### Films that contain chromium: calculated work function and net spin moment per atom

I ran LDA calculations in SIESTA 5.4.2 for 8 films that contain chromium, and the table below gives the work function and net spin moment per atom that came out of them. I should add that the structures used here had already been relaxed with PBE.

```
crystal         crystal structure    film  work function (eV)  net moment per atom (μB)
Ti2CrN3(110)               I4/mmm   4.2 Å                 3.3                      0.39
NaCrSeS(11-20)                R3m   5.5 Å                 4.0                      0.75
NaCrSe2(11-20)               R-3m   5.7 Å                 4.2                      0.75
MnCrTe2(110)               P4/mmm   5.7 Å                 4.5                      2.15
CrGeTe2(100)                 Pnnm  10.2 Å                 4.6                      1.00
CrSi(11-20)              P6_3/mmc   4.2 Å                 5.0                      1.03
Li2CrO3(010)                   Cc  12.7 Å                 5.0                      0.33
CrAgTe2(11-20)                R3m   4.1 Å                 5.0                      0.75
```

Between the net spin moment per atom and the work function I can see no clear relation in this table. If you separate out the 3 crystals that contain tellurium, their mean net spin moment per atom is 1.30 μB, against 0.65 μB for the remaining ones.